The table lists the Debye temperature, elastic constant C13 and mean nearest-neighbour distance of 7 crystals of space group P-3m1. All values were calculated with PBEsol in the unnamed code.

```
crystal     elastic Debye temperature (K)  C13 (GPa)  mean nearest-neighbour distance (Å)
AuRhSn2                               230      83.69                                2.698
MgCdSe2                               236      42.44                                2.772
WMo3N4                                703     229.81                                2.150
ScGaCu2O4                             455     109.80                                1.879
Nb3Mo3C2N4                            746     216.83                                2.191
NiSn2                                 221      63.22                                2.575
Ce2YO3                                463     124.87                                2.391
```

The highest elastic constant C13 in the table is that of WMo3N4. The lowest is that of MgCdSe2. A higher elastic constant C13 usually means a higher Debye temperature in this table. The link is a tendency, not an exact one. AuRhSn2 and MgCdSe2 do not fit the tendency. AuRhSn2 has a higher elastic constant C13 (83.69 GPa, against 42.44 GPa for MgCdSe2). Its Debye temperature is lower all the same (230 K, against 236 K).